Ionisation energy, minimum direct gap, surface energy and mean nearest-neighbour distance for a set of films with (11-20) faces

We calculated the ionisation energy, minimum direct gap, surface energy and mean nearest-neighbour distance of 9 films with (11-20) faces. The method was PBEsol, and the program was the unnamed code.

| crystal | crystal structure | film | ionisation energy (eV) | minimum direct gap (eV) | surface energy (J/m²) | mean nearest-neighbour distance (Å) |
|---|---|---|---|---|---|---|
| CdPb3Te4(11-20) | R-3m | 6.7 Å | 4.651 | 0.382 | 0.43 | 2.9389 |
| CdTe(11-20) | wurtzite | 11.5 Å | 5.356 | 1.496 | 0.24 | 2.7703 |
| HgCdTe2(11-20) | P3m1 | 9.2 Å | 5.211 | 1.172 | 0.19 | 2.7607 |
| AlGaIn2Sb4(11-20) | P3m1 | 11.2 Å | 4.761 | 0.889 | 0.40 | 2.7005 |
| Cs2TiBr3Cl3(11-20) | R3m | 3.7 Å | 6.452 | 2.010 | 0.11 | 2.6298 |
| SrCuAs(11-20) | P6_3/mmc | 4.2 Å | 3.560 | 0.907 | 0.94 | 2.5169 |
| AlInP2(11-20) | P3m1 | 10.0 Å | 5.469 | 1.760 | 0.71 | 2.3910 |
| MgGaInO4(11-20) | R3m | 8.4 Å | 6.028 | 1.827 | 1.24 | 1.9562 |
| GaCuO2(11-20) | R-3m | 7.4 Å | 4.741 | 0.652 | 1.13 | 1.8575 |

Cs2TiBr3Cl3(11-20) has the largest minimum direct gap in the table, 2.010 eV. CdPb3Te4(11-20) has the smallest, 0.382 eV. In most cases, a crystal with a larger minimum direct gap also has a higher ionisation energy. This is a tendency, not a law. GaCuO2(11-20) and SrCuAs(11-20) are a counterexample. With 0.907 eV against 0.652 eV, SrCuAs(11-20) has the larger minimum direct gap. But its ionisation energy is lower: 3.560 eV, against 4.741 eV for GaCuO2(11-20).